### Minimum direct gap and mean nearest-neighbour distance of selected crystals that contain indium

We report the minimum direct gap and mean nearest-neighbour distance of 14 crystals that contain indium. All values were obtained from r2SCAN calculations performed with VASP.

| crystal | structure | minimum direct gap (eV) | mean nearest-neighbour distance (Å) |
|---|---|---|---|
| ScAlIn2O6 | P-6m2 | 3.1 | 2.00 |
| In4As3P | I-42m | 0.3 | 2.60 |
| Sc2GaInSe6 | R3 | 1.3 | 2.62 |
| Y2InN3 | I4/mmm | 1.3 | 2.36 |
| AlGa3InP5 | R3m | 1.6 | 2.37 |
| GaIn3Se4 | I-42m | 0.2 | 2.68 |
| Al3InAs2P2 | Pm | 1.9 | 2.41 |
| HfIn4Si2GeO14 | Cm | 3.2 | 1.79 |
| AlInSbAs | Pm | 0.4 | 2.58 |
| Al2GaInN4 | R3m | 1.4 | 1.92 |
| GaIn2AsP2 | Cc | 1.0 | 2.45 |
| Sc2Al3InCd3O12 | Cm | 2.4 | 1.98 |
| MgZnGa2In2O8 | Pm | 2.2 | 1.98 |
| In6WO12 | R-3 | 2.7 | 2.02 |

In general, the mean nearest-neighbour distance is smaller where the minimum direct gap is larger, although the relation is not strict. A counterexample is given by In6WO12 and Al2GaInN4. With a minimum direct gap of 2.7 eV, In6WO12 exceeds Al2GaInN4 (1.4 eV) in this respect, but its mean nearest-neighbour distance, 2.02 Å, is larger than the 1.92 Å found for Al2GaInN4. Of all entries, HfIn4Si2GeO14 shows the largest minimum direct gap, 3.2 eV, whereas the minimum direct gap of GaIn3Se4, 0.2 eV, is the smallest. The 5 crystals that contain oxygen have a mean minimum direct gap of 2.7 eV, compared with 1.0 eV for the remaining entries.